Using SIESTA with PBEsol, the electron affinity, ionisation energy and minimum direct gap were calculated for each of 14 films that contain aluminium, and the table records the results. Before these calculations, the crystal structures had been relaxed with PBE.

| crystal | crystal structure | film | electron affinity (eV) | ionisation energy (eV) | minimum direct gap (eV) |
|---|---|---|---|---|---|
| Y2Sc4Al3N9(10-10) | – | 8 Å, Y at the surface | 2.432 | 2.84 | 0.51 |
| YSc2AlN4(010) | C2/m | 8.0 Å | 2.266 | 3.16 | 0.93 |
| ScAlN2(110) | P4/mmm | 6.5 Å | 2.353 | 3.60 | 1.25 |
| AlGaWO6(100) | P-42_1m | 9.2 Å | 6.181 | 7.45 | 1.27 |
| Al2GaIn2Sb5(100) | Imm2 | 4.5 Å | 3.634 | 4.90 | 1.33 |
| Al2PN(11-20) | R3m | 6.9 Å | 3.887 | 5.21 | 1.34 |
| AlCuS2(110) | I-42d | 5.7 Å | 4.577 | 5.69 | 1.34 |
| YAl2InN4(11-20) | P3m1 | 6.8 Å | 2.910 | 4.40 | 1.56 |
| Al5P3N2(11-20) | R3m | 7.2 Å | 3.820 | 5.31 | 1.61 |
| ZnAlInO4(11-20) | R3m | 8.2 Å | 4.383 | 6.03 | 1.67 |
| Al4C3(10-11) | R-3m | 8.7 Å | 2.882 | 4.23 | 1.68 |
| GaAlN2(11-20) | P3m1 | 7.9 Å | 3.619 | 5.70 | 2.08 |
| AlGaO3(11-20) | R-3 | 9.9 Å | 4.989 | 7.08 | 2.10 |
| GaAlP2(11-20) | P3m1 | 3.9 Å | 3.731 | 5.78 | 2.19 |

Of all entries, AlGaWO6(100) had the highest ionisation energy (7.45 eV) and Y2Sc4Al3N9(10-10) the lowest ionisation energy (2.84 eV). When the crystals were compared by electron affinity and by ionisation energy, a larger electron affinity was mostly matched by a higher ionisation energy. One exception was Al2PN(11-20). Its electron affinity of 3.887 eV was larger than the 3.619 eV of GaAlN2(11-20), but its ionisation energy of 5.21 eV was lower than the 5.70 eV of GaAlN2(11-20). We split the table into the 3 crystals that contain scandium and the others. The mean ionisation energy was 3.20 eV for the first group and 5.62 eV for the second.